## Notes on indium-doped crystals: change in volume per atom and distance to the site's neighbours

We consider 14 indium-doped crystals. Their change in volume per atom and distance to the site's neighbours were computed in GPAW 26.7.0 at the PBEsol level and are listed below.

```
crystal    crystal structure                      defect  change in volume (%)  mean distance to neighbours (Å)
ZnCdTe2                  R3m  In-doped, cell of 28 atoms                  2.72                           2.9076
CaAl2Si2               P-3m1  In-doped, cell of 30 atoms                  1.90                           2.6899
Ga8SbAs7                 R3m  In-doped, cell of 48 atoms                  0.85                           2.6049
MgZn2CdS4               Amm2  In-doped, cell of 32 atoms                  1.75                           2.6018
SiGeSn2                  R3m  In-doped, cell of 28 atoms                 -0.71                           2.5910
Al2CdS4               spinel  In-doped, cell of 28 atoms                  2.11                           2.5888
Ge3Pb                 P6_3mc  In-doped, cell of 32 atoms                 -0.93                           2.5876
Ge4SnC                  P3m1  In-doped, cell of 24 atoms                 -0.86                           2.5794
SiGe                    P3m1  In-doped, cell of 36 atoms                  1.37                           2.5604
Si3Ge2                    Cm  In-doped, cell of 30 atoms                  1.83                           2.5432
Si5Sn                  I-4m2  In-doped, cell of 30 atoms                 -0.12                           2.5402
Si7Sn                   P3m1  In-doped, cell of 32 atoms                  1.65                           2.5230
GeSnO4                  Cmmm  In-doped, cell of 24 atoms                  1.53                           2.1090
Si5GeN8                   Pm  In-doped, cell of 28 atoms                  4.77                           2.0083
```

At the top of the range lies In-doped Si5GeN8, with a change in volume per atom of 4.77 %. At the bottom lies In-doped Ge3Pb, with -0.93 %. The table gives no sign of a clear link between the change in volume per atom and the distance to the site's neighbours. The 5 crystals that contain tin have a mean change in volume per atom of 0.30 %. For the others, the mean is 1.82 %.